Change in volume per atom and distance to the site's neighbours of selected point defects in crystals that contain selenium

Calculated values of change in volume per atom and distance to the site's neighbours are tabulated for 15 point defects in crystals that contain selenium. The method is PBEsol and the program VASP.

| crystal | crystal structure | defect | change in volume (%) | mean distance to neighbours (Å) |
|---|---|---|---|---|
| Al2Se3 | Cc | 16.7% Sb | 2.055 | 2.591 |
| Se | P3_221 | 11.1% Sb, +1.6% biaxial strain in the (0001) plane | -0.095 | 2.677 |
| Cu3AsSe4 | I-42m | Sb-doped, cell of 32 atoms | 1.350 | 2.604 |
| Mg3Zn3TeSe5 | P31m | 20% Sb | 3.752 | 2.656 |
| ZnCd4Se2S3 | R3m | 25% Al | -3.079 | 2.401 |
| Zn3Cd5Se4S4 | Cm | 10% Ga | -0.276 | 2.388 |
| Pb2SeS | R-3m | Al-doped, cell of 28 atoms | -2.720 | 2.564 |
| Sn2Pb3Se4S | R3m | 8.33% P | -1.038 | 2.885 |
| Mg3CdTe3Se | Pmm2 | In-doped, cell of 32 atoms | 1.443 | 2.883 |
| Cd2SeS | P3m1 | 16.7% Ag | -1.993 | 2.563 |
| ZnCd3SeS3 | Pm | Li-doped, cell of 32 atoms | -0.046 | 2.450 |
| ZnGeSeC | I2_12_12_1 | 25% Li | 0.035 | 2.166 |
| Pb4SeS3 | R-3m | P-doped, cell of 32 atoms | -1.443 | 2.900 |
| Cd4Se3S | P-43m | Ga-doped, cell of 32 atoms | -0.198 | 2.438 |
| Cd3HgSeS3 | P3m1 | 16.7% In | 2.129 | 2.663 |

The extremes of distance to the site's neighbours are P-doped Pb4SeS3 with 2.900 Å and ZnGeSeC with 25% Li with 2.166 Å. Across this table, the distance to the site's neighbours gives no clear guide to the change in volume per atom. Al2Se3 with 16.7% Sb (2.591 Å) and Al-doped Pb2SeS (2.564 Å) are close in distance to the site's neighbours. Their changes in volume per atom, 2.055 % and -2.720 %, are not. The mean distance to the site's neighbours is 2.412 Å over the 5 crystals that contain zinc and 2.677 Å over the remainder.